**Computed electron mean free path at 300 K and lattice parameter a, crystals of space group Fm-3m that contain platinum**

The table below lists the electron mean free path at 300 K and lattice parameter a of 6 crystals of space group Fm-3m that contain platinum, which we calculate with r2SCAN in the unnamed plane-wave code.

| crystal | electron mean free path at 300 K (nm) | a (Å) |
|---|---|---|
| Al7Pt | 9.0 | 7.884 |
| LiPt7 | 6.0 | 7.797 |
| InPt7 | 4.9 | 7.952 |
| AlPt7 | 4.4 | 7.838 |
| Pt7Sn | 3.4 | 7.966 |
| Pt7Sb | 2.3 | 7.985 |

Crystals with a larger lattice parameter a mostly have a shorter electron mean free path at 300 K. One departure is seen for Al7Pt, whose lattice parameter a of 7.884 Å is larger than the 7.797 Å of LiPt7, while its electron mean free path at 300 K of 9.0 nm is longer than the 6.0 nm of LiPt7. Of all crystals in the table, Al7Pt has the longest electron mean free path at 300 K (9.0 nm) and Pt7Sb the shortest (2.3 nm).